For 7 crystals with the Heusler structure, the Fermi velocities were computed with RPBE. The program used was VASP 6.6.1. The table summarises the results. All structures had been relaxed beforehand, using PBEsol. We should point out that the mean atomic mass is simply obtained from the formula and was not calculated.

```
crystal,mean atomic mass (u),mean Fermi velocity (×10⁵ m/s)
MnRh2Ge,83.3,3.95
Mg2CdAu,89.5,12.84
Al2CoIr,76.3,3.44
InFeCo2,72.1,5.81
LuMnRh2,108.9,3.25
MnRh2Sn,94.9,4.29
TiMnRh2,77.2,3.78
```

We find no clear connection between mean atomic mass and Fermi velocity among these crystals. The 4 crystals that contain manganese have a mean Fermi velocity of 3.82 ×10⁵ m/s, while the others have a mean of 7.36 ×10⁵ m/s. The Fermi velocity ranges from 3.25 ×10⁵ m/s for LuMnRh2 to 12.84 ×10⁵ m/s for Mg2CdAu.